Computed elastic constant C12, shear modulus and density of states near the Fermi level for a set of crystals with the antifluorite structure

Here we compare 8 crystals with the antifluorite structure in terms of their elastic constant C12, shear modulus and density of states near the Fermi level. The values were computed with r2SCAN, using VASP 6.6.1. The mean atomic mass column needs no calculation, since it is fixed by the formula of each crystal.

```
crystal  C12 (GPa)  shear modulus (GPa)  mean atomic mass (u)  DOS within 0.2 eV of the Fermi level (states/eV per atom)
Mg2Cu           34                 13.5                 37.39                                                       0.45
In2Pt           89                 31.5                141.57                                                       0.37
Al2Ru          107                 44.8                 51.68                                                       0.39
Rh2Bi          124                 37.2                138.27                                                       0.47
Rh2As          125                 77.3                 93.58                                                       0.34
Al2Ir          126                 45.7                 82.06                                                       0.40
Rh2Sb          133                 56.7                109.19                                                       0.40
Ir2P           136                103.9                138.47                                                       0.27
```

There is a general tendency for the elastic constant C12 to be higher where the shear modulus is higher. A counterexample is provided by Al2Ru and Rh2Bi. With a shear modulus of 44.8 GPa, Al2Ru lies above Rh2Bi at 37.2 GPa, but its elastic constant C12, at 107 GPa, is lower than the 124 GPa found for Rh2Bi. Along Rh2As 125 GPa, Rh2Sb 133 GPa, Rh2Bi 124 GPa, in which one element descends its group of the periodic table, the elastic constant C12 moves up and down rather than in one direction.